Crystals that contain barium: mean nearest-neighbour distance and density

The table lists 11 crystals that contain barium together with their mean nearest-neighbour distance and density, calculated with MACE-MPA-0 in MACE. Unlike the other columns, the mean atomic mass is obtained from the formula and not from calculation.

| crystal | mean nearest-neighbour distance (Å) | mean atomic mass (u) | density (g/cm³) |
|---|---|---|---|
| BaMgSi (P4/nmm) | 3.051 | 63.24 | 3.673 |
| BaAlSiH (P3m1) | 2.158 | 48.35 | 3.850 |
| BaAl2 (cubic Laves) | 3.189 | 63.76 | 4.095 |
| BaSnS2 (P2_1/c) | 2.747 | 80.04 | 4.348 |
| Ba3SrSb2 (Immm) | 3.564 | 123.86 | 4.875 |
| BaSrZr2O6 (Pmm2) | 2.243 | 50.34 | 5.521 |
| Ba3EuO4 (Pm-3m) | 2.749 | 78.49 | 6.275 |
| Ba2LaRuO6 (C2/m) | 2.185 | 61.06 | 6.291 |
| Ba3HfTi2O9 (Cmmm) | 2.178 | 55.35 | 6.711 |
| BaMo2As2 (I4/mmm) | 2.745 | 95.81 | 7.172 |
| BaSrBi6 (P4/mmm) | 3.583 | 184.85 | 9.121 |

Of all crystals listed, BaSrBi6 has the largest mean nearest-neighbour distance (3.583 Å) and BaAlSiH the smallest (2.158 Å). The mean nearest-neighbour distance and the mean atomic mass tend to rise together across the table. Of BaMgSi and BaMo2As2, it is BaMgSi that has the larger mean nearest-neighbour distance (3.051 Å, against 2.745 Å for BaMo2As2). Its mean atomic mass, however, is lower: 63.24 u against 95.81 u. Whether each of these crystals can be synthesized is not decided by such calculations, and some are known only as computed structures.